Below are calculated values of the band gaps for 8 crystals of space group Cm that contain nitrogen. The method throughout was rSCAN, run in VASP 6.6.1. These runs used structures relaxed previously with PBEsol. Mean atomic masses are worked out from the formulae alone and are not part of the computed results.

| crystal | band gap (eV) | mean atomic mass (u) |
|---|---|---|
| B6AsP2N3 | 0.0 | 20.3 |
| ScIn2BN4 | 0.9 | 42.7 |
| Ga2InN3 | 1.1 | 49.4 |
| Ga5InSb3N3 | 0.0 | 72.6 |
| AlB5As3N3 | 0.0 | 29.0 |
| ScGa2BN4 | 2.5 | 31.4 |
| Al7GaN8 | 4.4 | 23.2 |
| TaWCN | 0.0 | 97.7 |

Of the crystals listed, 4 contain gallium. Their mean band gap is 2.0 eV, whilst the others come to 0.2 eV. As far as this table goes, knowing the band gap of a crystal tells one little about its mean atomic mass.